We report the change in volume per atom, gap between filled and empty levels and distance to the site's neighbours of 15 point defects in crystals that contain chlorine. All values were computed with r2SCAN in the unnamed code.

| crystal | crystal structure | defect | change in volume (%) | gap between filled and empty levels (eV) | mean distance to neighbours (Å) |
|---|---|---|---|---|---|
| Li6BrClO2 | P4/mmm | Ni-doped, cell of 30 atoms | 0.5 | 1.052 | 1.9618 |
| AcCl3 | P6_3/m | 25% Sr | -0.4 | 0.000 | 3.0577 |
| KCl | rock salt | Se-doped, cell of 32 atoms | 1.5 | 0.000 | 3.2535 |
| CdHClO | P6_3mc | P-doped, cell of 32 atoms | 6.3 | 0.000 | 1.3964 |
| Rb2MnCl6 | Fm-3m | I-doped, cell of 36 atoms | 2.7 | 0.756 | 2.6713 |
| Ag3Br2Cl | P-3m1 | Mg-doped, cell of 24 atoms | 0.6 | 0.000 | 2.6151 |
| Cs2LiYCl6 | Fm-3m | Tl-doped, cell of 40 atoms | -0.8 | 5.451 | 3.6603 |
| LiH3C3N3ClO3 | R3m | S-doped, cell of 56 atoms | 0.8 | 1.004 | 2.0921 |
| KSn2Cl5 | I4/mcm | 12.5% In | 0.6 | 0.805 | 2.5645 |
| K2PtCl4 | P4/mmm | Pd-doped, cell of 28 atoms | 0.0 | 1.694 | 2.3200 |
| Cs2SnCl6 | Fm-3m | Sc-doped, cell of 36 atoms | -0.5 | 0.000 | 2.4843 |
| Ca2NCl | R-3m | O-doped, cell of 28 atoms | -1.4 | 0.000 | 2.4657 |
| Na4Li2MnCl8 | I4/mmm | Br-doped, cell of 30 atoms | 1.5 | 3.699 | 2.8095 |
| LiCl | rock salt | Zn-doped, cell of 54 atoms | 1.7 | 0.811 | 2.6977 |
| SrBiClO2 | Cmcm | 25% Se | 2.6 | 0.612 | 3.6324 |

The distance to the site's neighbours spans from 1.3964 Å for P-doped CdHClO to 3.6603 Å for Tl-doped Cs2LiYCl6. Knowing the distance to the site's neighbours of a crystal here does not indicate its gap between filled and empty levels in any clear way. Tl-doped Cs2LiYCl6 and SrBiClO2 with 25% Se nearly match in distance to the site's neighbours (3.6603 Å against 3.6324 Å). In gap between filled and empty levels they differ clearly (5.451 eV against 0.612 eV).